## Table of band gap and formation energy for crystals that contain rubidium

The table below lists the band gap and formation energy of 15 crystals that contain rubidium, which I calculated with r2SCAN in GPAW 26.7.0. Unlike the other columns, the mean atomic mass was not calculated but obtained from the formula.

```
crystal               mean atomic mass (u)  band gap (eV)  formation energy (eV/atom)
CsRb3Au7Sn2 (R3m)                      154          0.000                       −0.40
Rb4Au7Sn2 (R-3m)                       151          0.000                       −0.39
RbCuAgBr4 (P4_2/mmc)                    82          0.000                       −0.87
RbAuCl3 (C2/m)                          78          0.860                       −1.21
Cs2RbBiF6 (Fm-3m)                       67          5.210                       −2.81
Cs3RbGa4S8 (C2)                         64          3.704                       −1.26
Rb2ScTlCl6 (P4/mmm)                     63          0.000                       −1.96
RbYS2 (R-3m)                            60          2.731                       −2.20
CsRbCu2S4 (C2/m)                        59          1.104                       −0.71
Rb3TaO8 (I-42m)                         47          3.852                       −1.56
CsRbAl2As2O7 (Imm2)                     41          4.112                       −2.28
Rb2CO3 (P6_3/mcm)                       38          4.503                       −1.83
Rb2KScF6 (I4/m)                         37          7.545                       −3.56
RbZn2BO3F2 (R32)                        35          4.015                       −2.35
RbZn2BH2O3 (R32)                        31          4.701                       −1.45
```

There is a general tendency for the band gap to be smaller when the mean atomic mass is higher. The tendency does not hold for Cs2RbBiF6 and Rb3TaO8. The mean atomic mass of Cs2RbBiF6 is higher (67 u, against 47 u for Rb3TaO8). Its band gap is larger (5.210 eV, against 3.852 eV). Another exception concerns RbAuCl3 and Rb2ScTlCl6. Although the mean atomic mass of RbAuCl3 is higher (78 u compared with 63 u), its band gap (0.860 eV) is larger than that of Rb2ScTlCl6 (0.000 eV). For Cs3RbGa4S8 and Rb2ScTlCl6 I obtain nearly equal mean atomic masses (64 u and 63 u) but distinctly different band gaps, namely 3.704 eV and 0.000 eV. The 3 crystals that contain fluorine have a mean band gap of 5.590 eV, compared with 2.131 eV for the others.